## Poisson's ratio and volume per atom for a set of crystals that contain aluminium

The Poisson's ratio and volume per atom of 11 crystals that contain aluminium were obtained from PET-OMat-S calculations run in UPET, and the results are tabulated here.

```
crystal,Poisson's ratio,volume per atom (Å³)
Al4Sb3As (P-43m),0.26,28.467
AlIn4As4P (Imm2),0.27,27.588
ScAlAs2 (P3m1),0.40,26.189
Al3In2P5 (R3m),0.27,22.953
AlGaS3 (Cc),0.18,22.670
AlW4S8 (F-43m),0.31,18.046
ZrTiAl6 (I4mm),0.20,16.625
Al3AgPtRh (P4mm),0.39,14.954
Al2GaIn3N6 (P3m1),0.29,13.470
AlCu3 (Cu3Au type),0.33,12.414
Al2GaBN4 (I-4),0.22,9.581
```

Within this table, no clear connection was found between the Poisson's ratio of a crystal and its volume per atom. The calculated Poisson's ratio was highest for ScAlAs2 (0.40) and lowest for AlGaS3 (0.18). Averaged over the 3 crystals that contain gallium, the Poisson's ratio was 0.23. For the rest it was 0.30. Some of these crystals exist only on paper, and calculations of this kind could not show whether all of them can be made.